## Point defects in crystals that contain gallium: gap between filled and empty levels and maximum atomic spin moment

8 point defects in crystals that contain gallium listed. Their gap between filled and empty levels and maximum atomic spin moment were calculated with mBJ, run in VASP. Before these runs, all structures were relaxed with PBEsol.

| crystal | crystal structure | defect | gap between filled and empty levels (eV) | max. spin moment of an atom (μB) |
|---|---|---|---|---|
| AlGa2N3 | Immm | Ti-doped, cell of 30 atoms | 0.957 | 0.841 |
| GaF3 | R-3c | 16.7% S | 5.296 | 0.709 |
| Al2GaInO6 | Cm | Al vacancy (6-fold site), cell of 29 atoms | 1.867 | 0.762 |
| Al2GaInSe6 | P1 | 16.7% Ti | 1.072 | 0.814 |
| AlGa2In2N5 | Imm2 | 10% C | 0.000 | 0.364 |
| Y2AlGaO6 | R3 | Hf-doped, cell of 40 atoms | 2.108 | 0.370 |
| AlGa2P2N | Imm2 | P interstitial, cell of 31 atoms | 0.882 | 0.287 |
| AlGaO3 | Cm | 16.7% N | 2.920 | 0.600 |

In this table, maximum atomic spin moment does not track gap between filled and empty levels in any visible way. Largest value of maximum atomic spin moment is for Ti-doped AlGa2N3 (0.841 μB). Smallest is for the P interstitial in AlGa2P2N (0.287 μB).